### Density, mean nearest-neighbour distance and formation energy across crystals of space group P3m1 that contain tantalum

This table holds density, mean nearest-neighbour distance and formation energy for 15 crystals of space group P3m1 that contain tantalum. The values come from PBEsol calculations in GPAW. No calculation enters the mean atomic mass, which follows from the formula.

| crystal | density (g/cm³) | mean nearest-neighbour distance (Å) | mean atomic mass (u) | formation energy (eV/atom) |
|---|---|---|---|---|
| Ta3Re7 | 19.710 | 2.71 | 185 | 0.1398 |
| Hf2Ta | 14.775 | 2.87 | 179 | 0.1495 |
| TaNbMo | 12.241 | 2.75 | 123 | -0.0856 |
| Zr2Ta | 9.894 | 2.89 | 121 | 0.1291 |
| TaW3CN3 | 15.861 | 2.18 | 98 | -0.4894 |
| Ta2ReMoP4 | 10.809 | 2.46 | 96 | -0.7345 |
| Ti3Ta5C4 | 11.576 | 2.28 | 91 | -0.5696 |
| TaMoAsC | 11.307 | 2.32 | 91 | -0.2191 |
| Ta3Si3Ge5C | 7.075 | 2.33 | 84 | 0.4098 |
| Ti2TaCu3 | 8.959 | 2.65 | 78 | 0.1555 |
| HfTa2SiC4 | 9.551 | 2.01 | 77 | 0.0155 |
| ZrTaNb2N4 | 9.989 | 2.19 | 64 | -1.4630 |
| TiTa2V5C4 | 8.420 | 2.06 | 59 | -0.5053 |
| TaBC2 | 8.830 | 1.84 | 54 | 0.5947 |
| Ti2TaSiC4 | 5.861 | 1.97 | 44 | -0.0610 |

Ta3Re7 has the highest density in the table (19.710 g/cm³), and Ti2TaSiC4 has the lowest (5.861 g/cm³). Density and mean atomic mass mostly rise together here. Compare Ti3Ta5C4 and Zr2Ta: the density is 11.576 g/cm³ against 9.894 g/cm³, the mean atomic mass 91 u against 121 u, so Ti3Ta5C4 combines a higher density with a mean atomic mass that is lower. Zr2Ta is less dense than Ti3Ta5C4 although its atoms are heavier, because they take up more room: 20.330 Å³ per atom against 13.106 Å³. Density is mean atomic mass divided by volume per atom, so this accounts for the difference. Another pair runs against the tendency: ZrTaNb2N4 has the higher density (9.989 g/cm³, against 7.075 g/cm³ for Ta3Si3Ge5C) but the lower mean atomic mass (64 u, against 84 u). The volume per atom of Ta3Si3Ge5C, 19.603 Å³, exceeds that of ZrTaNb2N4, 10.681 Å³, by enough to outweigh the heavier atoms of Ta3Si3Ge5C. This is why Ta3Si3Ge5C is the less dense of the two.